The formation energy and density of states near the Fermi level of 10 crystals of space group P4/mmm are tabulated below. I obtained them from calculations with PBEsol, carried out in SIESTA. The mean atomic mass in the table is not a calculated result. It follows directly from the chemical formula.

| crystal | formation energy (eV/atom) | mean atomic mass (u) | DOS within 0.2 eV of the Fermi level (states/eV per atom) |
|---|---|---|---|
| Co7Cu | 0.059 | 59.51 | 1.08 |
| AlCuPt6 | -0.380 | 157.63 | 0.90 |
| Al4CuPt | -0.471 | 61.09 | 0.34 |
| Sr2VFeO6 | -2.745 | 37.80 | 0.26 |
| HfTaNb2C4 | -0.792 | 74.16 | 0.31 |
| VMo7 | -0.059 | 90.32 | 0.58 |
| La2Ti2SO5 | -3.106 | 48.56 | 0.37 |
| SrZr3O6 | -2.968 | 45.73 | 0.54 |
| LuYTl6 | -0.235 | 186.27 | 0.45 |
| BaSrNb2O6 | -3.098 | 50.68 | 0.25 |

- I find the highest density of states near the Fermi level for Co7Cu, 1.08 states/eV per atom, and the lowest density of states near the Fermi level for BaSrNb2O6, 0.25 states/eV per atom.
- The data show a positive link between formation energy and density of states near the Fermi level, although some crystals may not follow it.
- I find that Al4CuPt and SrZr3O6 break the tendency. Al4CuPt has the higher formation energy (-0.471 eV/atom to -2.968 eV/atom), while its density of states near the Fermi level, 0.34 states/eV per atom, is lower than that of SrZr3O6, 0.54 states/eV per atom.
- The same happens with Sr2VFeO6 and La2Ti2SO5. Although Sr2VFeO6 has the higher formation energy (-2.745 eV/atom versus -3.106 eV/atom), its density of states near the Fermi level is lower: 0.26 states/eV per atom against 0.37 states/eV per atom for La2Ti2SO5.
- Averaged over the 3 crystals that contain copper, the density of states near the Fermi level is 0.77 states/eV per atom, against 0.39 states/eV per atom for the rest.